The table lists the defect formation energy and maximum shift of a host atom of 9 germanium interstitials, calculated with MACE-MPA-0 in MACE.

```
crystal   crystal structure                                                                      defect  defect formation energy (eV)  max. shift of a host atom (Å)
Si4Ge3Sn               P3m1                                           Ge interstitial, cell of 33 atoms                         1.963                           1.62
Si11Ge                 P3m1                                           Ge interstitial, cell of 37 atoms                         3.067                           1.32
Ge3N4                P6_3/m                                           Ge interstitial, cell of 29 atoms                         3.299                           0.05
SiGe2Sn              Pmn2_1                                           Ge interstitial, cell of 33 atoms                         2.184                           0.16
GeSnAsP                  Cm                                           Ge interstitial, cell of 37 atoms                         1.383                           1.19
SiGe3                  C2/m  Ge interstitial, +1% biaxial strain in the (11-20) plane, cell of 33 atoms                         2.468                           2.48
SiGe7                  Pmm2                                           Ge interstitial, cell of 33 atoms                         2.724                           0.13
Si4Ge3C                Amm2                                           Ge interstitial, cell of 33 atoms                         1.094                           1.28
Si4Ge                    Cm                                           Ge interstitial, cell of 31 atoms                         3.357                           1.31
```

At the top of the range of defect formation energy is the Ge interstitial in Si4Ge with 3.357 eV. At the bottom is the Ge interstitial in Si4Ge3C with 1.094 eV. For these crystals, the maximum shift of a host atom does not follow the defect formation energy in any clear way. A mean defect formation energy of 1.843 eV is found for the 3 crystals that contain tin, and one of 2.668 eV for the others. The Ge interstitial in Ge3N4 and the Ge interstitial in Si4Ge have nearly the same defect formation energy (3.299 eV and 3.357 eV), but clearly different values of maximum shift of a host atom: 0.05 Å and 1.31 Å.